The table below lists the maximum gap near the Fermi level, distance to the site's neighbours and maximum atomic spin moment of 8 point defects in crystals that contain sulfur, all of which were calculated with PBEsol in the unnamed code.

```
crystal,crystal structure,defect,max. gap near the Fermi level (eV),mean distance to neighbours (Å),max. spin moment of an atom (μB)
CsLaS2,R-3m,"Cd-doped, cell of 28 atoms",2.23,2.7872,0.110
ZnAg2SnS4,Pmn2_1,"As-doped, cell of 32 atoms",0.23,2.5107,0.154
K2SeS2,Cmc2_1,"P-doped, cell of 30 atoms",0.48,2.0947,0.190
Ga2S3,Cc,"As-doped, cell of 40 atoms",1.53,2.4171,0.194
Al2SeS,–,"As-doped, sheet, cell of 32 atoms",1.17,2.4053,0.197
CaS,rock salt,6.25% Bi,1.27,2.9970,0.281
ZnS,wurtzite,"Pd-doped, cell of 36 atoms",1.37,2.3692,0.760
SrS,rock salt,"N-doped, cell of 54 atoms",1.88,2.8393,0.768
```

Across this table, the maximum gap near the Fermi level and the maximum atomic spin moment show no clear relation to each other.